The following table gives maximum atomic spin moment and maximum gap near the Fermi level for 7 point defects in crystals that contain nitrogen, as calculated by the unnamed code at the HISS level. Input structures: relaxed with r2SCAN.

| crystal | crystal structure | defect | max. spin moment of an atom (μB) | max. gap near the Fermi level (eV) |
|---|---|---|---|---|
| Mg3BN3 | P4/mmm | Mg vacancy (5-fold site), cell of 55 atoms | 0.404 | 1.778 |
| AlN | wurtzite | close pair of Na dopants, cell of 48 atoms | 0.656 | 2.509 |
| MgCN2 | R-3m | far pair of Ge dopants, cell of 64 atoms | 0.097 | 1.772 |
| SiGe3Sn2N8 | R3m | Ge vacancy, cell of 27 atoms | 0.664 | 0.677 |
| MgSiN2 | Pna2_1 | B-doped, cell of 32 atoms | 0.459 | 4.743 |
| Si3N4 | P31c | Zn-doped, cell of 28 atoms | 0.589 | 4.687 |
| Ba3ZnN2O | P4/mmm | Ge-doped, cell of 28 atoms | 0.207 | 0.997 |

In this table, maximum gap near the Fermi level does not follow maximum atomic spin moment in any clear way. The 3 crystals that contain silicon have a mean maximum atomic spin moment of 0.571 μB. For the others, the mean is 0.341 μB. With maximum atomic spin moment values of 0.656 μB and 0.664 μB, AlN (close pair of Na dopants) and the Ge vacancy in SiGe3Sn2N8 are close in maximum atomic spin moment. Their maximum gap near the Fermi level differs clearly: 2.509 eV against 0.677 eV.